The mean nearest-neighbour distance, work function and surface energy in this table rest on calculations with PBEsol in VASP 6.6.1 and cover 19 films with (0001) faces.

```
crystal         crystal structure    film  mean nearest-neighbour distance (Å)  work function (eV)  surface energy (J/m²)
Li(0001)                     R-3m   5.0 Å                               2.9387               3.450                   0.53
Ti(0001)                   P6/mmm   7.5 Å                               2.6671               3.792                   2.67
MoPb2(0001)                P6_422   5.0 Å                               2.7672               3.841                   0.24
NbGe2(0001)                P6_222   6.8 Å                               2.6690               4.232                   2.02
Sb(0001)                     R-3m  14.7 Å                               2.9242               4.251                   0.29
MoSi2(0001)                P6_222   4.4 Å                               2.4985               4.316                   2.32
CdAg3(0001)              P6_3/mmc   7.2 Å                               2.8879               4.556                   0.89
Ag(0001)                 P6_3/mmc  11.7 Å                               2.8509               4.562                   1.01
Ni3Sn(0001)              P6_3/mmc   8.4 Å                               2.5107               4.840                   1.66
Ag3Au(0001)              P6_3/mmc   7.0 Å                               2.8621               4.863                   1.02
In2Pt3(0001)             P6_3/mmc  13.7 Å                               2.7199               4.888                   1.18
LiFe6Ge4(0001)               R-3m  12.7 Å                               2.4314               4.897                   1.75
Ru3W(0001)               P6_3/mmc   4.3 Å                               2.5068               4.975                   2.78
Ru3Re(0001)              P6_3/mmc   8.6 Å                               2.5494               5.090                   3.15
Ru(0001)                      hcp   4.3 Å                               2.5093               5.131                   2.94
Ni(0001)                      hcp  10.0 Å                               2.4318               5.233                   2.21
Ir3W(0001)               P6_3/mmc   4.4 Å                               2.5608               5.320                   2.88
Pd(0001)                 P6_3/mmc  15.8 Å                               2.7333               5.394                   1.63
TiNiO3(0001)                  R-3  13.6 Å                               1.8846               6.794                   1.54
```

The table places Li(0001) at the top in mean nearest-neighbour distance with 2.9387 Å and TiNiO3(0001) at the bottom with 1.8846 Å. In most pairs of crystals, the one with the larger mean nearest-neighbour distance has the lower surface energy.

Compared with TiNiO3(0001), Ir3W(0001) has a larger mean nearest-neighbour distance (2.5608 Å against 1.8846 Å) and still a surface energy that is higher (2.88 J/m² against 1.54 J/m²). Another exception appears with LiFe6Ge4(0001) and Ru3Re(0001). Although Ru3Re(0001) has the larger mean nearest-neighbour distance, 2.5494 Å compared with 2.4314 Å for LiFe6Ge4(0001), its surface energy of 3.15 J/m² is higher than that of LiFe6Ge4(0001), which is 1.75 J/m². A similar mean nearest-neighbour distance does not mean a similar surface energy: Ni3Sn(0001) has 2.5107 Å and 1.66 J/m², Ru3Re(0001) has 2.5494 Å and 3.15 J/m².